## Point defects in crystals that contain lithium: calculated defect formation energy, outward shift of the neighbours and maximum shift of a host atom

For 19 point defects in crystals that contain lithium, the defect formation energy, outward shift of the neighbours and maximum shift of a host atom were calculated with PBE using the unnamed plane-wave code, and the values are given below.

| crystal | crystal structure | defect | defect formation energy (eV) | mean outward shift of neighbours (Å) | max. shift of a host atom (Å) |
|---|---|---|---|---|---|
| LiZr4CuS8 | F-43m | S vacancy (next to 1 Cu and 3 Zr), cell of 27 atoms | 3.88 | 0.46 | 0.578 |
| NaLiAg2O2 | C2/c | Na-on-Li antisite, cell of 24 atoms | 0.69 | 0.21 | 0.423 |
| LiInSnO4 | Pmc2_1 | In vacancy, cell of 27 atoms | 8.37 | 0.20 | 1.601 |
| Sr3LiSbO6 | R-3c | Li-on-Sr antisite, cell of 44 atoms | 4.18 | 0.06 | 0.174 |
| Li7Pb2 | Cmmm | Li-on-Pb antisite (next to 13 Li and 1 Pb), cell of 36 atoms | 1.58 | 0.05 | 0.120 |
| LiZrNbCu | Pmm2 | Nb-on-Li antisite (next to 2 Cu, 2 Li, 6 Nb and 1 Zr), cell of 32 atoms | 0.34 | 0.04 | 0.274 |
| LiF | rock salt | F vacancy, cell of 31 atoms | 1.04 | 0.04 | 0.039 |
| Ba3LiRu2O9 | P6_3/mmc | O vacancy (6-fold site), cell of 29 atoms | 2.23 | 0.04 | 0.307 |
| Li2ZnSeO | P4/mmm | Se-on-Zn antisite, cell of 40 atoms | 2.65 | 0.03 | 0.355 |
| LiTaO3 | R3c | O vacancy, cell of 39 atoms | 6.38 | 0.03 | 0.117 |
| Li2MgZnAg4 | R-3m | Mg-on-Li antisite, cell of 32 atoms | 0.08 | 0.03 | 0.060 |
| Na2LiRh3O6 | C2/m | Na vacancy, cell of 35 atoms | 1.86 | 0.02 | 0.574 |
| Li2In2Ag | R3m | Li-on-Ag antisite, cell of 35 atoms | -0.33 | 0.02 | 0.200 |
| Li2Se | antifluorite | Se vacancy, cell of 47 atoms | 4.51 | -0.02 | 0.024 |
| Li2CuWMoO8 | P1 | Cu-on-Li antisite (site 2 of 2), cell of 26 atoms | 3.13 | -0.03 | 0.097 |
| Li2Mg | Cmcm | Mg vacancy, cell of 35 atoms | 0.51 | -0.04 | 0.308 |
| LiSiNO | Pca2_1 | N vacancy, cell of 31 atoms | 5.28 | -0.09 | 0.391 |
| Li4SiO4 | P-1 | O vacancy (site 2 of 4), cell of 53 atoms | 5.97 | -0.14 | 0.170 |
| LiSbSe2 | P2_1/m | Se vacancy (1-fold site), cell of 31 atoms | 1.32 | -0.25 | 0.309 |

The maximum shift of a host atom does not follow the outward shift of the neighbours in any clear way here. Of all entries, the In vacancy in LiInSnO4 has the largest maximum shift of a host atom, at 1.601 Å, while the Se vacancy in Li2Se has the smallest, at 0.024 Å.

All defects are neutral. Their energies are given for atoms exchanged with the pure elements.